**Results for crystals with the half-Heusler structure that contain bismuth: Poisson's ratio, entropy at 298 K and Grüneisen parameter**

The table below lists the Poisson's ratio, entropy at 298 K and Grüneisen parameter of 13 crystals with the half-Heusler structure that contain bismuth, calculated with PBEsol in VASP 6.6.1.

```
crystal	Poisson's ratio	entropy at 298 K (J/(K·mol of atoms))	Grüneisen parameter at 300 K
InNiBi	0.3462	44	2.109
MgAgBi	0.3623	44	1.807
YPtBi	0.3004	42	1.794
NbFeBi	0.3317	32	1.762
YPdBi	0.2953	41	1.753
MgCuBi	0.2842	39	1.743
MgPdBi	0.3443	40	1.723
MgNiBi	0.2804	36	1.689
YNiBi	0.2464	37	1.684
ZrCoBi	0.2788	33	1.677
LuNiBi	0.2502	39	1.672
ScNiBi	0.2523	34	1.650
LiCdBi	0.2986	44	1.193
```

In general, a higher Poisson's ratio goes with a larger Grüneisen parameter, although the trend is not strict. The trend does not hold for LiCdBi and YNiBi. Although the Poisson's ratio of LiCdBi is higher, at 0.2986 compared with 0.2464, its Grüneisen parameter is smaller: 1.193 against 1.684. The mean Poisson's ratio is 0.2751 among the 5 crystals that contain nickel and 0.3120 among the others. Among these crystals, MgAgBi has the highest Poisson's ratio, at 0.3623, and YNiBi the lowest, at 0.2464.